Elastic constant C13, maximum zone-centre phonon frequency without LO shift, elastic constant C44 and volume per atom across crystals that contain zirconium

Using SevenNet 0.13.0 with SevenNet-0, we obtained the elastic constant C13, maximum zone-centre phonon frequency without LO shift, elastic constant C44 and volume per atom of 9 crystals that contain zirconium, listed in the table below.

| crystal | structure | C13 (GPa) | max. phonon at Γ, no LO shift (cm⁻¹) | C44 (GPa) | volume per atom (Å³) |
|---|---|---|---|---|---|
| Zr4Hf2CN5 | P3m1 | 198 | 525.87 | 123 | 12.2 |
| MgZrCdGeO6 | R3 | 109 | 701.87 | 75 | 11.6 |
| ZrTi2NbN4 | P4/mmm | 128 | 585.69 | 70 | 10.8 |
| Zr2SeC | P6_3/mmc | 95 | 415.12 | 68 | 16.7 |
| Zr2TeN | P4/mmm | 61 | 336.21 | 40 | 19.2 |
| ZrHfCu6B | P4mm | 121 | 477.66 | 37 | 13.5 |
| SrZrNi2Sb2 | R3m | 45 | 244.09 | 24 | 23.3 |
| ZrHfNb2O8 | I-4 | 81 | 627.65 | 22 | 11.4 |
| Zr2HfTiSe8 | P-4m2 | 74 | 190.59 | 10 | 23.2 |

No crystal in the table exceeds the maximum zone-centre phonon frequency without LO shift of MgZrCdGeO6, and none falls below that of Zr2HfTiSe8. The maximum zone-centre phonon frequency without LO shift and the volume per atom tend to move in opposite directions. Where the maximum zone-centre phonon frequency without LO shift is higher, the volume per atom is mostly smaller. An exception appears between MgZrCdGeO6 (maximum zone-centre phonon frequency without LO shift 701.87 cm⁻¹, volume per atom 11.6 Å³) and ZrTi2NbN4 (maximum zone-centre phonon frequency without LO shift 585.69 cm⁻¹, volume per atom 10.8 Å³). The maximum zone-centre phonon frequency without LO shift is higher for MgZrCdGeO6, but its volume per atom is larger.